# Crystals of space group Cm: transverse speed of sound and bulk modulus

The table lists transverse speed of sound and bulk modulus for 14 crystals of space group Cm, calculated with PET-MAD-S 1.6 in UPET. These results say nothing about whether every crystal listed can be made. Some have only been proposed on paper.

| crystal | transverse speed of sound (km/s) | bulk modulus (GPa) |
|---|---|---|
| Ga2In4As3P3 | 2.6 | 62.92 |
| Zn3Cd5Te8 | 1.7 | 40.80 |
| Zr2Ta4WC7 | 3.5 | 255.25 |
| Zr5HfCN5 | 4.2 | 209.32 |
| Al2InB3N6 | 5.1 | 203.87 |
| Zn3Al3SbAs2Se3 | 2.7 | 58.17 |
| Cd6TeSeS4 | 2.2 | 62.97 |
| GaSi11 | 3.7 | 88.27 |
| Al6GaAs6P | 3.3 | 68.78 |
| Al3GaBi2SbP | 2.4 | 52.64 |
| MgIn2As | 1.5 | 42.99 |
| Al2In4As3N3 | 2.6 | 92.48 |
| Zn3HgTe2Se2 | 1.8 | 49.21 |
| SnPb5Se3S3 | 1.8 | 49.67 |

Crystals with a higher bulk modulus tend to have a higher transverse speed of sound. The tendency fails for Zr2Ta4WC7 compared with Al2InB3N6. Its bulk modulus is higher (255.25 GPa against 203.87 GPa), but its transverse speed of sound is lower (3.5 km/s against 5.1 km/s).